## Calculated bulk modulus, minimum optical phonon frequency and c-axis lattice thermal conductivity at 300 K for crystals of space group P-4m2

For 8 crystals of space group P-4m2, the bulk modulus, minimum optical phonon frequency and c-axis lattice thermal conductivity at 300 K given here were computed at the PBEsol level using GPAW.

```
crystal	bulk modulus (GPa)	min. optical phonon at Γ (cm⁻¹)	c-axis lattice thermal conductivity at 300 K (W/(m K))
TiSiC2	190.16	254.71	50
ZnBeS2	87.86	144.15	23
GePbC2	138.76	133.90	61
AlInP2	77.20	97.10	27
Al2SbP	67.71	91.52	25
MgCdS2	59.97	80.95	9
MgCdSe2	50.14	55.64	6
ZnHgS2	68.97	44.74	2
```

The highest bulk modulus in the table belongs to TiSiC2 (190.16 GPa), and the lowest to MgCdSe2 (50.14 GPa). The bulk moduli and minimum optical phonon frequencies broadly follow each other: where the bulk modulus is higher, the minimum optical phonon frequency is mostly higher too. One departure concerns ZnHgS2 and MgCdS2. The bulk modulus is 68.97 GPa for ZnHgS2 and 59.97 GPa for MgCdS2, while the minimum optical phonon frequency is 44.74 cm⁻¹ and 80.95 cm⁻¹ respectively, so the minimum optical phonon frequency of ZnHgS2 is lower despite the higher bulk modulus.